Volume per atom and band gap of crystals of space group Cm from calculation

Using VASP, we computed the volume per atom and band gap of 10 crystals of space group Cm at the r2SCAN level. The results are listed in the table.

| crystal | volume per atom (Å³) | band gap (eV) |
|---|---|---|
| Sc2Al3InN6 | 10.2 | 2.20 |
| MgZn2O3 | 11.8 | 1.96 |
| ZrHf2TiO8 | 13.4 | 3.35 |
| Al2GaIn5N8 | 13.6 | 0.92 |
| ZrHfSi3Ge | 16.8 | 0.00 |
| Al2InBP4 | 19.3 | 0.75 |
| Ge4SnTe4Se | 28.1 | 0.55 |
| Hg4TeSeS2 | 29.2 | 0.00 |
| MgZn2Te3 | 30.3 | 1.83 |
| Al3InBi3As | 30.9 | 0.00 |

For the majority of entries, a crystal whose band gap is larger than that of another has a smaller volume per atom. Comparing MgZn2Te3 and ZrHfSi3Ge shows a deviation from this behaviour, since MgZn2Te3 combines a larger band gap (1.83 eV against 0.00 eV) with a volume per atom that is larger (30.3 Å³ against 16.8 Å³).